Work function, net spin moment per atom and density of states near the Fermi level of films that contain manganese: calculated values

For each of 6 films that contain manganese, the table gives the work function, net spin moment per atom and density of states near the Fermi level as calculated with PBEsol in SIESTA 5.4.2. The geometries come from a prior relaxation carried out with LDA.

| crystal | crystal structure | film | work function (eV) | net moment per atom (μB) | DOS within 0.2 eV of the Fermi level (states/eV per atom) |
|---|---|---|---|---|---|
| MnRhP4(110) | P2/m | 9.7 Å | 5.000 | 0.1 | 0.5 |
| TaMnGe4(100) | C2/m | 12.2 Å | 4.526 | 0.2 | 0.5 |
| Mn2SO3(100) | – | 9 Å, S at the surface | 5.823 | 1.0 | 0.3 |
| Mn2SeO3(100) | – | 9 Å, Se at the surface | 5.309 | 1.0 | 0.4 |
| MnBi(11-20) | NiAs type | 4.1 Å | 4.126 | 1.5 | 0.6 |
| MnS(110) | rock salt | 6.8 Å | 4.008 | 1.8 | 0.7 |

The work function and the density of states near the Fermi level tend to move in opposite directions in this set. In this set, MnS(110) has the highest density of states near the Fermi level and Mn2SO3(100) the lowest density of states near the Fermi level, with values of 0.7 states/eV per atom and 0.3 states/eV per atom.